**Lattice parameter a, shear modulus, longitudinal speed of sound and elastic constant C33 of crystals of space group P4mm that contain iridium: calculated values**

The table lists the calculated lattice parameter a, shear modulus, longitudinal speed of sound and elastic constant C33 of 9 crystals of space group P4mm that contain iridium, obtained at the PET-OMat-S level with UPET 0.3.1.

```
crystal     a (Å)  shear modulus (GPa)  longitudinal speed of sound (km/s)  C33 (GPa)
CuPtIrRu     2.73                117.1                               4.871        296
CuAgIrRu     2.76                 84.0                               4.633        209
CdCoIrSi     2.87                 73.2                               4.759        224
TaAlCoIr     2.88                 93.8                               4.989        324
Al3NiAgIr    2.94                 59.0                               5.075        160
Al3CoNiIr    2.94                 93.5                               5.958        253
TaIrRuGe     2.94                 77.2                               4.726        383
Al3NiCuIr    2.96                 76.4                               5.581        198
CoNi2IrSi8   3.85                 45.5                               5.993        206
```

The longitudinal speed of sound ranged from 4.633 km/s for CuAgIrRu to 5.993 km/s for CoNi2IrSi8. Where the lattice parameter a was larger, the longitudinal speed of sound was usually higher too. A counterexample came from TaIrRuGe and CuPtIrRu: with 2.94 Å the lattice parameter a of TaIrRuGe was larger than the 2.73 Å of CuPtIrRu, but its longitudinal speed of sound of 4.726 km/s was lower than 4.871 km/s. The 4 crystals that contain nickel had a mean longitudinal speed of sound of 5.652 km/s, the rest one of 4.796 km/s.